**Crystals that contain carbon: transverse speed of sound, shear modulus and minimum optical phonon frequency**

Below are 14 crystals that contain carbon. For each one, the table shows the transverse speed of sound, shear modulus and minimum optical phonon frequency that come out of our PET-OMat-S calculations in UPET.

| crystal | transverse speed of sound (km/s) | shear modulus (GPa) | min. optical phonon at Γ (cm⁻¹) |
|---|---|---|---|
| Ta2CrW3C6 (Cm) | 3.874 | 204.88 | 128.64 |
| TaVC2 (I4_1/amd) | 4.174 | 180.31 | 118.29 |
| ZrWC2 (P4/mmm) | 3.978 | 169.87 | 156.22 |
| TaVCN (P4/mmm) | 4.013 | 169.61 | 81.74 |
| HfCrWC3 (P3m1) | 3.690 | 161.53 | 92.51 |
| Zr3CN2 (P-3m1) | 4.497 | 140.81 | 76.71 |
| TaV2SiC2 (P3m1) | 4.074 | 134.59 | 66.89 |
| ZrV2C (Cmcm) | 4.040 | 107.39 | 149.06 |
| ZrMo2CN2 (I4/mmm) | 3.541 | 101.96 | 56.83 |
| Ge5C3 (P-43m) | 3.975 | 88.90 | 135.65 |
| Zr3HfAl2C2 (P3m1) | 3.676 | 86.33 | 58.96 |
| ZrTiInC (P-6m2) | 3.409 | 75.85 | 59.81 |
| Ge4C (I-4m2) | 3.165 | 54.37 | 58.69 |
| CsAlC2O6 (R-3) | 2.952 | 29.91 | 64.38 |

The table shows a clear tendency. Crystals whose transverse speed of sound is higher mostly have a shear modulus that is higher too. One exception shows up with Zr3CN2 and Ta2CrW3C6: Zr3CN2 has the higher transverse speed of sound (4.497 km/s against 3.874 km/s), and still its shear modulus is lower, 140.81 GPa against 204.88 GPa.

We get a mean transverse speed of sound of 4.075 km/s for the 4 crystals that contain vanadium and 3.676 km/s for all the others. For TaVCN we find a transverse speed of sound of 4.013 km/s and a shear modulus of 169.61 GPa. For Ge5C3 the transverse speed of sound is about the same, 3.975 km/s, but the shear modulus is clearly different, 88.90 GPa. Of all these crystals, CsAlC2O6 shows the lowest transverse speed of sound at 2.952 km/s, while Zr3CN2 reaches 4.497 km/s, the highest transverse speed of sound here. We cannot tell from calculations of this kind whether each crystal here can actually be made, and some are known only on paper.